We calculated the band gaps of 10 crystals with the cubic perovskite structure. The method was LDA, and the program was ABINIT 10.8.3. The crystal structures were relaxed beforehand with PBEsol. The mean atomic mass comes from the formula alone, not from the calculations.

\begin{tabular}{lrr}
\hline
crystal & mean atomic mass (u) & band gap (eV) \\
\hline
PbZrO3 & 69.28 & 2.3 \\
SrHfO3 & 62.82 & 3.7 \\
SrZrO3 & 45.37 & 3.3 \\
BaMoO3 & 56.26 & 0.0 \\
BaCrO3 & 47.46 & 0.0 \\
SnPbO3 & 74.78 & 1.2 \\
SrTiO3 & 36.70 & 1.8 \\
PbTiO3 & 60.61 & 1.6 \\
KTaO3 & 53.61 & 2.1 \\
BaTiO3 & 46.64 & 1.7 \\
\hline
\end{tabular}

We see no clear link between the band gap and the mean atomic mass in these data. The series SrTiO3 1.8 eV, SrZrO3 3.3 eV, SrHfO3 3.7 eV replaces one element by heavier members of its group. The band gap rises each time. Group the crystals that contain barium. There are 3 of them, with a mean band gap of 0.6 eV. The others average 2.3 eV.